### Maximum zone-centre phonon frequency without LO shift, longitudinal speed of sound and Young's modulus in crystals of three elements from calculations

Here, 14 crystals of three elements are listed with their maximum zone-centre phonon frequency without LO shift, longitudinal speed of sound and Young's modulus. Each value was computed with LDA in GPAW 26.7.0.

```
crystal                max. phonon at Γ, no LO shift (cm⁻¹)  longitudinal speed of sound (km/s)  Young's modulus (GPa)
TaMoC2 (P-3m1)                                          677                                7.30                 520.62
Si3SnO8 (Pmmm)                                          956                                9.74                 405.05
TaNbAs2 (Imm2)                                          279                                5.58                 257.43
Ga2NiRu (P4/mmm)                                        251                                5.76                 230.75
MnCrAl2 (Heusler)                                       349                                7.16                 204.13
HfAlAu (half-Heusler)                                   265                                4.52                 171.67
MgNiAs (half-Heusler)                                   297                                5.48                 123.01
Al2SbAs (P3m1)                                          365                                5.10                  84.86
Al2BiAs (P3m1)                                          350                                4.18                  70.85
InAlSb2 (P-4m2)                                         314                                4.10                  67.71
Cu3PSe4 (P-43m)                                         314                                4.48                  67.54
LiAuSn2 (P-3m1)                                         413                                2.81                  48.51
ZnGaAu (half-Heusler)                                   168                                3.46                  31.43
YCdPb (half-Heusler)                                    159                                2.87                  25.45
```

The highest longitudinal speed of sound in the table belongs to Si3SnO8 (9.74 km/s). The lowest longitudinal speed of sound belongs to LiAuSn2 (2.81 km/s). Crystals with a higher Young's modulus tend to have a higher longitudinal speed of sound as well. This is a general trend and not a strict rule. Comparing TaNbAs2 and MnCrAl2 shows an exception. The Young's modulus is higher for TaNbAs2 (257.43 GPa) than for MnCrAl2 (204.13 GPa). The longitudinal speed of sound, however, is lower for TaNbAs2 (5.58 km/s) than for MnCrAl2 (7.16 km/s). The 3 crystals that contain gold have a mean longitudinal speed of sound of 3.60 km/s. The other crystals have a mean longitudinal speed of sound of 5.61 km/s.